Gap between filled and empty levels and distance to the site's neighbours for point defects in crystals that contain oxygen

The table below gives calculated gap between filled and empty levels and distance to the site's neighbours for 11 point defects in crystals that contain oxygen, obtained with r2SCAN+rVV10 as implemented in the unnamed plane-wave code.

| crystal | crystal structure | defect | gap between filled and empty levels (eV) | mean distance to neighbours (Å) |
|---|---|---|---|---|
| Ba4Zr3O10 | I4/mmm | Na-doped, cell of 34 atoms | 0.0 | 2.91 |
| LiLa2FeO6 | R-3 | Ca-doped, cell of 40 atoms | 0.0 | 2.62 |
| SnPb3O6 | R-3 | 16.7% In | 0.0 | 2.17 |
| CaMo2PbO8 | I-4 | Ta-doped, cell of 24 atoms | 0.0 | 1.87 |
| MgZn2Hg3O6 | P3m1 | Al-doped, cell of 36 atoms | 0.0 | 1.81 |
| PdN2O6 | P2_1/c | Ge-doped, cell of 36 atoms | 0.5 | 1.70 |
| Ca2SnO4 | Pbam | As-doped, cell of 28 atoms | 0.6 | 2.64 |
| TiZnO3 | R3c | Cu-doped, cell of 40 atoms | 0.9 | 2.09 |
| Si2N2O | Cmc2_1 | 25% Ru | 1.1 | 1.92 |
| CaCO3 | R-3c | N-doped, cell of 40 atoms | 2.3 | 1.31 |
| BaAl2O4 | P6_322 | S-doped, cell of 42 atoms | 4.3 | 2.23 |

Within this table, distance to the site's neighbours and gap between filled and empty levels show no clear relationship. The values of distance to the site's neighbours span from 1.31 Å (N-doped CaCO3) up to 2.91 Å (Na-doped Ba4Zr3O10).